### Calculated minimum direct gaps of crystals that contain oxygen

The following 8 crystals that contain oxygen are listed with their minimum direct gaps, as calculated with PBEsol in the program GPAW. The crystal structures had been relaxed with r2SCAN before these calculations. Unlike the other columns, the mean atomic mass is not calculated but taken from the formula of each crystal.

```
crystal    structure  mean atomic mass (u)  minimum direct gap (eV)
ScAlBi2O6     P4/mmm                 58.59                     0.98
WO3          P-42_1m                 57.96                     1.14
WO3           P6/mmm                 57.96                     1.32
SrZr2PbO6     P4/mmm                 57.33                     3.08
Ge3Bi2O9      P6_3/m                 55.70                     3.00
HfGeO4        P4/nbm                 52.52                     3.94
Nb2O5           C2/m                 37.97                     2.41
SiGeN2O         P2_1                 28.95                     3.90
```

There is a tendency for the minimum direct gap to be smaller where the mean atomic mass is higher. The trend does not hold everywhere. Compared with Nb2O5, SrZr2PbO6 has a higher mean atomic mass (57.33 u against 37.97 u), but its minimum direct gap is larger (3.08 eV against 2.41 eV). The mean atomic mass does not settle the minimum direct gap, as WO3 (P6/mmm) and SrZr2PbO6 show. Their mean atomic mass is close (57.96 u against 57.33 u), while their minimum direct gap is 1.32 eV against 3.08 eV.